## Effective hole mass and band gap of crystals of space group Cm that contain sulfur

SIESTA calculations with LDA supplied the effective hole mass and band gap of the 9 crystals of space group Cm that contain sulfur tabulated below. Relaxed structures served as input, obtained beforehand with r2SCAN+D3(BJ). Only the formula is needed for the mean atomic mass, which is therefore not a result of the calculations.

| crystal | hole mass (mₑ) | mean atomic mass (u) | band gap (eV) |
|---|---|---|---|
| ZrHf2Se4S2 | 0.269 | 92 | 0.5 |
| In6Se5S | 0.114 | 93 | 0.3 |
| Zr2Hf3SeS9 | 0.694 | 72 | 0.6 |
| Mo4Se3S5 | 0.824 | 65 | 0.8 |
| W5Se4S6 | 0.741 | 95 | 1.0 |
| Hg4Se3S | 0.697 | 134 | 1.0 |
| ZrHf2Se5S | 0.540 | 97 | 0.4 |
| SnSeS | 0.425 | 77 | 0.7 |
| WMoSeS3 | 0.750 | 76 | 0.9 |

Similar effective hole mass does not imply similar band gap: Zr2Hf3SeS9 (0.694 mₑ, 0.6 eV) and Hg4Se3S (0.697 mₑ, 1.0 eV) show this. A larger effective hole mass goes, on the whole, with a larger band gap.

Mo4Se3S5 runs against this tendency: its effective hole mass of 0.824 mₑ is larger than that of Hg4Se3S (0.697 mₑ), yet its band gap, 0.8 eV, is smaller than the 1.0 eV of Hg4Se3S. Split by whether they contain zirconium, the crystals give mean band gaps of 0.5 eV for the 3 that do and 0.8 eV for the others.